A table of volume per atom, formation energy and density of states at the Fermi level for crystals of space group Pm-3m that contain carbon

The table below lists the volume per atom, formation energy and density of states at the Fermi level of 8 crystals of space group Pm-3m that contain carbon, all calculated with r2SCAN in the unnamed code.

```
crystal,volume per atom (Å³),formation energy (eV/atom),DOS at the Fermi level (states/eV per atom)
Pt4C,14.182,0.48,0.94
Pd4C,13.777,0.23,0.68
Ir4C,13.213,0.69,1.18
Ru4C,12.560,0.42,1.15
Zr3NbC4,12.554,-0.97,0.20
Hf3NbC4,12.136,-1.04,0.19
Ta3NbC4,11.146,-0.72,0.33
NbV3C4,9.596,-0.55,0.54
```

- There is a tendency here: the larger the volume per atom, the higher the formation energy. It does not hold for every pair.
- Not every pair follows this. The formation energy of Zr3NbC4 (−0.97 eV/atom) is lower than that of NbV3C4 (−0.55 eV/atom), even though Zr3NbC4 has a larger volume per atom, 12.554 Å³ against 9.596 Å³.
- The mean volume per atom is 11.358 Å³ for the 4 crystals that contain niobium, and 13.433 Å³ for those that do not.
- Although Ru4C and Zr3NbC4 are almost level in volume per atom (12.560 Å³ against 12.554 Å³), the formation energy of Ru4C is 0.42 eV/atom and that of Zr3NbC4 is −0.97 eV/atom.